### Films that contain tellurium and their band gap and ionisation energy

The calculations used PBE in VASP and cover 11 films that contain tellurium. For each, the table gives the band gap and ionisation energy.

```
crystal             crystal structure    film  band gap (eV)  ionisation energy (eV)
Rb2TeCl6(111)                   Fm-3m  18.3 Å            2.7                   6.217
Li6TeO6(10-11)                    R-3   5.0 Å            2.7                   4.723
Mg2TeS(010)                        Cm   6.5 Å            2.4                   5.581
LiInTe2(110)                    I-42d   6.9 Å            1.7                   5.474
Zn3Cd2TeSe4(100)                 Imm2   6.3 Å            1.5                   5.453
Cd3TeSeS(11-20)                  P3m1   8.8 Å            1.3                   5.602
InSbTe3(010)                       Cc  12.2 Å            0.9                   5.089
SnPb4Te2Se3(11-20)                R3m   6.7 Å            0.6                   4.576
GeSnTeSe(11-20)                   R3m   6.4 Å            0.5                   4.724
InTe(101)                      I4/mcm   5.5 Å            0.4                   4.626
CdSnTe2(11-20)                   R-3m   8.9 Å            0.4                   4.596
```

On the whole, the ionisation energy and the band gap rise together, with a higher ionisation energy mostly matching a larger band gap. The tendency does not hold for Cd3TeSeS(11-20) and Li6TeO6(10-11). Although Cd3TeSeS(11-20) has a higher ionisation energy, 5.602 eV compared with 4.723 eV, its band gap of 1.3 eV is smaller than the 2.7 eV of Li6TeO6(10-11).

For the 3 crystals that contain tin, the mean band gap is 0.5 eV. The remaining crystals average 1.7 eV. The ionisation energy is almost equal for Li6TeO6(10-11) (4.723 eV) and GeSnTeSe(11-20) (4.724 eV), whereas the band gap is 2.7 eV and 0.5 eV, respectively.